### Calculated maximum atomic spin moment and maximum gap near the Fermi level of point defects in crystals that contain lithium

Listed below are the maximum atomic spin moment and maximum gap near the Fermi level of 6 point defects in crystals that contain lithium, as calculated using mBJ and the VASP code. All structures used here were relaxed beforehand with PBE.

```
crystal,crystal structure,defect,max. spin moment of an atom (μB),max. gap near the Fermi level (eV)
Li2CdSnS4,Pmn2_1,"As-doped, cell of 32 atoms",0.43,1.75
Li4AgCl5,R-3m,"Hg-doped, cell of 30 atoms",0.42,1.99
Li2BiAsO6,R3,"Bi interstitial, cell of 41 atoms",0.24,2.54
LiGeBO4,I-4,"Li-on-Ge antisite, cell of 35 atoms",0.60,3.39
Li2TaNbO6,R3,"F interstitial, cell of 41 atoms",0.18,3.77
LiO,P6_3/mmc,"Li vacancy (site 2 of 2), cell of 31 atoms",0.17,3.93
```

The maximum gap near the Fermi level is largest for the Li vacancy in LiO (3.93 eV) and smallest for As-doped Li2CdSnS4 (1.75 eV). For most of the crystals, a larger maximum atomic spin moment goes together with a smaller maximum gap near the Fermi level. One departure from the trend involves the Li-on-Ge antisite in LiGeBO4 and Hg-doped Li4AgCl5: the Li-on-Ge antisite in LiGeBO4 has the larger maximum atomic spin moment of the two (0.60 μB versus 0.42 μB) but the larger maximum gap near the Fermi level (3.39 eV versus 1.99 eV).